Here we compare 10 films that contain nickel. For each, the table gives the work function and net spin moment per atom. These were calculated with AM05, using SIESTA. Structure relaxation was done separately, with PBE.

| crystal | crystal structure | film | work function (eV) | net moment per atom (μB) |
|---|---|---|---|---|
| Fe2CoNi(110) | P4/mmm | 4.1 Å | 4.5 | 2.059 |
| Fe2NiRu(110) | P4/mmm | 4.2 Å | 4.5 | 1.767 |
| Fe5Ni4Pt(110) | Pmmm | 8.4 Å | 4.8 | 1.712 |
| Fe2CoNi2(001) | – | 13 Å, Co at the surface | 3.9 | 1.689 |
| Fe2Ni3(001) | – | 13 Å, Ni at the surface | 4.1 | 1.498 |
| Fe2Ni2Pt(001) | – | 13 Å, Pt at the surface | 4.8 | 1.486 |
| Fe2Ni2Pd(001) | – | 13 Å, Pd at the surface | 4.3 | 1.466 |
| FeNi2(110) | I4/mmm | 5.3 Å | 4.4 | 1.393 |
| Ni3Pd(111) | Cu3Au type | 8.4 Å | 4.8 | 0.604 |
| Fe3Ni2Sb10(001) | – | 8 Å, Ni at the surface | 4.3 | 0.250 |

For these crystals, the net spin moment per atom and the work function appear unrelated.